For 17 crystals that contain silicon, the density and effective hole mass were calculated with PBE in SIESTA, and the results are collected below.

| crystal | structure | density (g/cm³) | hole mass (mₑ) |
|---|---|---|---|
| Li2SiO3 | Cmc2_1 | 2.44 | 2.5 |
| SiGeC2O8 | P1 | 2.86 | 4.3 |
| Li2TiSiO5 | P4/nmm | 2.98 | 1.6 |
| SiC | P3m1 | 3.13 | 0.6 |
| Mg2SiGeN4 | Pc | 3.66 | 1.6 |
| MgZnSiO4 | C2/m | 3.94 | 2.8 |
| SiO2 | rutile | 4.12 | 1.3 |
| Si3GeO8 | Pmmm | 4.60 | 1.3 |
| Zn2SiGeN4 | Pc | 5.31 | 0.7 |
| ZnCu4HgSi2Se8 | C2 | 5.39 | 0.2 |
| ZnSiO3 | R3c | 5.40 | 2.2 |
| SiGe3O8 | C2/m | 5.47 | 1.4 |
| SiGeSn2N4 | Pma2 | 5.88 | 0.7 |
| Lu2Si2O7 | C2/m | 6.07 | 3.0 |
| ZrHf2SiO8 | I-4m2 | 6.78 | 3.7 |
| HfSiSn2O8 | Cmmm | 6.85 | 1.9 |
| Ti2Pt2SiGe | P-4m2 | 9.23 | 0.7 |

Among these crystals, ZnCu4HgSi2Se8 has the smallest effective hole mass, 0.2 mₑ, and SiGeC2O8 the largest, 4.3 mₑ. For these crystals, there is no evident connection between the effective hole mass and the density. The 11 crystals that contain oxygen have a mean effective hole mass of 2.4 mₑ, against 0.8 mₑ for the others. Since PBE usually overestimates volumes a little, the densities obtained with it are usually slightly too low. Calculations like these cannot confirm that every one of these crystals is obtainable, and a number of them exist only on paper.